Bulk modulus, density and shear modulus of crystals that contain palladium

I calculated the bulk modulus, density and shear modulus of 9 crystals that contain palladium with PBE. The program used was VASP. The results are collected in the table.

```
crystal	structure	bulk modulus (GPa)	density (g/cm³)	shear modulus (GPa)
Rb2PdC2	P-3m1	30.93	3.7	13
CdPd	WC type	102.10	10.2	30
ZnPd	P4/mmm	140.78	9.9	51
AgPd3	Cu3Au type	145.60	11.2	45
Be5Pd	F-43m	146.86	4.7	128
MnPd3	Cu3Au type	152.12	10.3	59
Cu6PdPt	Fm-3m	159.15	11.0	51
AuPd3	Cu3Au type	161.24	13.4	47
PdIr	WC type	253.75	16.7	76
```

- Crystals with a higher density tend to have a higher bulk modulus as well. This is a general trend and not a strict rule.
- One exception can be seen when CdPd is compared with Be5Pd. CdPd has the higher density, 10.2 g/cm³ against 4.7 g/cm³. But its bulk modulus is lower, 102.10 GPa against 146.86 GPa.
- The density ranges from 3.7 g/cm³ for Rb2PdC2 to 16.7 g/cm³ for PdIr.